Table of volume per atom and elastic constant C11 for crystals of space group P4/mmm

Consider 15 crystals of space group P4/mmm. For each of them, volume per atom and elastic constant C11 were calculated with PET-OMat-S, using UPET, and the results are collected in the table.

```
crystal	volume per atom (Å³)	C11 (GPa)
ZrWC2	11.564	466.1
MnNi9Pt2	11.844	263.5
Co2NiIr	11.874	343.0
Fe6RuGe	12.015	251.0
Zn2Al3Ni5	12.018	178.2
TiFe3	12.152	258.1
Al3Cu2Ir	13.424	151.6
Ba2ZrHfO6	15.008	279.3
Ti2TaRu3	15.060	346.5
HfTiRu4Si4	15.380	271.0
Al2Cu	16.256	174.2
Mg6Zn2BN	17.331	110.6
AlGeAsSe	20.372	131.0
MgCuSbBr	23.254	46.1
Hg3SnTe2S2	26.611	80.4
```

- Reading down the column, ZrWC2 has the highest elastic constant C11, 466.1 GPa, and MgCuSbBr the lowest, 46.1 GPa.
- Next, set elastic constant C11 against volume per atom. On the whole, the crystals with a higher elastic constant C11 are those with a smaller volume per atom.
- Against the tendency, Ti2TaRu3 combines a higher elastic constant C11 than Fe6RuGe (346.5 GPa against 251.0 GPa) with a volume per atom that is larger (15.060 Å³ against 12.015 Å³).
- The 3 crystals that contain copper have a mean elastic constant C11 of 124.0 GPa. The others average 248.2 GPa.